For 9 crystals of four elements we computed the mean nearest-neighbour distance and density at the PET-OMat-S level in UPET. The results are given in the following table. The mean atomic mass in the table comes straight from the formula, not from the calculations.

```
crystal             mean nearest-neighbour distance (Å)  mean atomic mass (u)  density (g/cm³)
ZnIn2SeS3 (Cm)                                    2.433                  67.2              4.3
Ti6AlGaC2 (P4/mmm)                                2.258                  40.8              4.7
MgCd5Te5Se (Cm)                                   2.774                 108.6              5.2
Ca4LiGaAs4 (Cm)                                   2.691                  53.7              3.6
AlB3Sb2P2 (Pm)                                    2.057                  45.6              4.4
Lu2GaInO6 (P-6m2)                                 2.070                  63.0              8.0
GaInAsP (Pmc2_1)                                  2.462                  72.6              4.8
Sc3Al2GaN6 (C2/m)                                 2.126                  28.5              4.6
ZnCd2HgS4 (Pc)                                    2.465                  77.4              5.2
```

As a rule of thumb for this table, the higher the mean atomic mass, the larger the mean nearest-neighbour distance, although the trend is not strict. One exception is ZnIn2SeS3 compared with Ca4LiGaAs4: ZnIn2SeS3 has the higher mean atomic mass of the two (67.2 u against 53.7 u), yet its mean nearest-neighbour distance is smaller (2.433 Å against 2.691 Å). Looking at the mean nearest-neighbour distance, MgCd5Te5Se comes out on top with 2.774 Å, and AlB3Sb2P2 comes last with 2.057 Å.